# Point defects in crystals that contain magnesium, outward shift of the neighbours, maximum shift of a host atom and gap between filled and empty levels

Here are 12 point defects in crystals that contain magnesium. Their outward shift of the neighbours, maximum shift of a host atom and gap between filled and empty levels were calculated with PBEsol in VASP.

```
crystal      crystal structure                                                                                               defect  mean outward shift of neighbours (Å)  max. shift of a host atom (Å)  gap between filled and empty levels (eV)
MgSc2O4                 spinel                                                                         Mg vacancy, cell of 27 atoms                                   0.2                           0.18                                     0.000
MgZn3HgS5                  R3m                                                    Hg-on-Zn antisite (site 1 of 3), cell of 30 atoms                                   0.2                           0.19                                     0.853
MgF2                  P4_2/mnm                                                                         Mg vacancy, cell of 23 atoms                                   0.2                           0.20                                     0.000
MgGa3InCdO8                R3m                                                                  In-on-Ga antisite, cell of 28 atoms                                   0.1                           0.15                                     1.859
Mg2Si             antifluorite                                                                         Mg vacancy, cell of 47 atoms                                   0.1                           0.19                                     0.000
MgSiN2                  Pna2_1                                                                  Si-on-Mg antisite, cell of 32 atoms                                   0.1                           0.77                                     2.060
MgSiO3                    Pnma                                                                         Mg vacancy, cell of 39 atoms                                   0.1                           0.13                                     0.000
MgCdTe2                    R3m  Cd-on-Te antisite (next to 1 Cd and 3 Mg), −2% biaxial strain in the (0001) plane, cell of 28 atoms                                   0.0                           0.41                                     0.470
Mg3CdS4                    R3m                         Mg-on-Cd antisite, −1.5% biaxial strain in the (111) plane, cell of 32 atoms                                  -0.1                           0.07                                     2.742
MgZnO2                    Ima2                                                  O vacancy (next to 2 Mg and 2 Zn), cell of 31 atoms                                  -0.1                           0.27                                     1.456
MgZnCd3Te5                 R3m                                          Zn-on-Te antisite (next to 3 Cd and 1 Zn), cell of 30 atoms                                  -0.1                           0.29                                     0.091
Mg2SiSnN4                  I-4                                                    Si-on-Mg antisite (site 2 of 2), cell of 40 atoms                                  -0.3                           0.29                                     0.000
```

In this set, the gap between filled and empty levels shows no clear trend with the outward shift of the neighbours.